Calculation setup: PBEsol0, code unnamed. The table gives minimum direct gaps for 7 crystals that contain aluminium. The structures had been relaxed with PBEsol beforehand. Mean atomic mass comes from the formula alone, not from the calculations. Caveat: the calculations say nothing about synthesis. Some of these crystals exist only on paper.

| crystal | structure | mean atomic mass (u) | minimum direct gap (eV) |
|---|---|---|---|
| ScAlGa4In2Se12 | P1 | 76 | 2.096 |
| AlGa5N6 | R3 | 38 | 4.234 |
| AlInO3 | P6_3/mmc | 38 | 4.974 |
| LaScAl2O6 | I-42m | 33 | 5.412 |
| Sc4AlGaN6 | C2/m | 30 | 3.367 |
| YScAl2O6 | I-42m | 28 | 5.410 |
| ScAlO3 | R-3c | 24 | 6.529 |

Crystals with a higher mean atomic mass tend to have a smaller minimum direct gap, though not without exceptions. AlInO3 goes against this: its mean atomic mass is higher than that of Sc4AlGaN6 (38 u against 30 u), yet its minimum direct gap is larger (4.974 eV against 3.367 eV). The largest minimum direct gap in the table belongs to ScAlO3 (6.529 eV), the smallest to ScAlGa4In2Se12 (2.096 eV). The 4 crystals that contain oxygen have a mean minimum direct gap of 5.581 eV, the rest a mean of 3.232 eV.